**Exercise: comparing defect formation energy and outward shift of the neighbours across antimony vacancies**

Here are 16 antimony vacancies together with their defect formation energy and outward shift of the neighbours. These values are calculated, not measured: the method is PET-OMat-S, and the program is UPET 0.3.1.

\begin{tabular}{lrrrr}
\hline
crystal & crystal structure & defect & defect formation energy (eV) & mean outward shift of neighbours (Å) \\
\hline
PbSb2O6 & P-31m & Sb vacancy, cell of 26 atoms & 11.72 & 0.19 \\
Zr2Co2SbP & R3m & Sb vacancy, cell of 23 atoms & 4.89 & 0.03 \\
La2Sb & I4/mmm & Sb vacancy, cell of 29 atoms & 4.05 & 0.05 \\
Al6Sb5As & Pm & Sb vacancy (site 2 of 5), cell of 23 atoms & 3.27 & -0.20 \\
AlSb & I-4m2 & Sb vacancy, +1.6\% biaxial strain in the (001) plane, cell of 53 atoms & 3.12 & -0.23 \\
RuSb2 & Pnnm & Sb vacancy, cell of 23 atoms & 3.03 & 0.06 \\
Al2Ga2Sb3As & R3m & Sb vacancy (site 3 of 3), cell of 31 atoms & 2.91 & -0.20 \\
Al2Ga3Sb5 & Cm & Sb vacancy (site 3 of 5), cell of 29 atoms & 2.67 & -0.09 \\
BaPtSb & P-6m2 & Sb vacancy, cell of 23 atoms & 2.41 & 0.26 \\
AlGaIn2Sb4 & Pmm2 & Sb vacancy (next to 2 Al and 2 In), cell of 31 atoms & 2.35 & -0.09 \\
Ga2SbAs & Pmm2 & Sb vacancy (site 2 of 2), cell of 23 atoms & 2.29 & -0.17 \\
FeSb3 & Im-3 & Sb vacancy, cell of 31 atoms & 2.13 & 0.11 \\
In8Sb7P & Cm & Sb vacancy (site 5 of 7), cell of 31 atoms & 1.88 & -0.15 \\
NiSb2 & Pnnm & Sb vacancy, cell of 23 atoms & 1.45 & 0.13 \\
K3Sb & Fm-3m & Sb vacancy, cell of 31 atoms & 1.22 & -0.04 \\
GaBSb2 & R3m & Sb vacancy (next to 1 B and 3 Ga), cell of 27 atoms & 1.01 & -0.36 \\
\hline
\end{tabular}

If we sort by outward shift of the neighbours, the Sb vacancy in BaPtSb comes out on top with 0.26 Å and the Sb vacancy in GaBSb2 ends up last with -0.36 Å. There is no obvious tendency linking defect formation energy and outward shift of the neighbours among these crystals. The 5 crystals that contain gallium have a mean outward shift of the neighbours of -0.18 Å. For the others, the mean is 0.02 Å.